# Results for bismuth-doped crystals: density of states near the Fermi level and substitution energy

For 16 bismuth-doped crystals, the table gives the density of states near the Fermi level and substitution energy. These are calculated values, obtained with PBEsol in VASP 6.6.1.

| crystal | crystal structure | defect | DOS within 0.4 eV of the Fermi level (states/eV per atom) | substitution energy (eV) |
|---|---|---|---|---|
| La3Si2 | P4/mbm | Bi-doped, cell of 30 atoms | 0.98 | -0.22 |
| Ni3Cu3Sb2 | P-4m2 | Bi-doped, cell of 32 atoms | 0.53 | 1.00 |
| ZrHfN2 | P-3m1 | Bi-doped, cell of 32 atoms | 0.26 | 7.06 |
| RhIr3O8 | Cmmm | Bi-doped, cell of 24 atoms | 0.50 | 0.63 |
| ZrTi2N3 | P-3m1 | Bi-doped, cell of 24 atoms | 0.37 | 7.89 |
| LiMoC2 | R-3m | Bi-doped, cell of 28 atoms | 0.47 | 6.74 |
| YZrHCl | R3m | Bi-doped, cell of 28 atoms | 0.66 | -1.10 |
| CrNiSe2 | P-3m1 | Bi-doped, cell of 36 atoms | 0.65 | 1.57 |
| Ti3NbO8 | Pmm2 | Bi-doped, cell of 24 atoms | 0.33 | 4.91 |
| TiMo3N4 | P-6m2 | Bi-doped, cell of 32 atoms | 0.42 | 5.90 |
| Nb4Al2CN | P-3m1 | Bi-doped, cell of 32 atoms | 0.46 | 5.36 |
| ZrZn4Sb2As2 | P4/mmm | Bi-doped, cell of 36 atoms | 0.26 | 2.54 |
| ZrN | NiAs type | Bi-doped, cell of 36 atoms | 0.28 | 6.71 |
| IrRuO4 | P-42_1m | Bi-doped, cell of 24 atoms | 0.54 | 1.57 |
| Cr2CuSe4 | spinel | Bi-doped, cell of 28 atoms | 0.31 | 1.23 |
| TaNb2N3 | P-6m2 | Bi-doped, +1.5% biaxial strain in the (0001) plane, cell of 24 atoms | 0.20 | 6.65 |

- The density of states near the Fermi level and the substitution energy tend to move in opposite directions, so a higher density of states near the Fermi level usually comes with a lower substitution energy.
- Compare Bi-doped LiMoC2 and Bi-doped ZrZn4Sb2As2. The density of states near the Fermi level is higher for Bi-doped LiMoC2 (0.47 states/eV per atom against 0.26 states/eV per atom), but the substitution energy of Bi-doped LiMoC2 is higher (6.74 eV against 2.54 eV), contrary to the trend.
- The 6 crystals that contain nitrogen have a mean substitution energy of 6.59 eV, and the others one of 1.89 eV.
- The substitution energy spans from -1.10 eV for Bi-doped YZrHCl to 7.89 eV for Bi-doped ZrTi2N3.

All defects here are neutral. Their energies refer to atoms exchanged with the pure elements.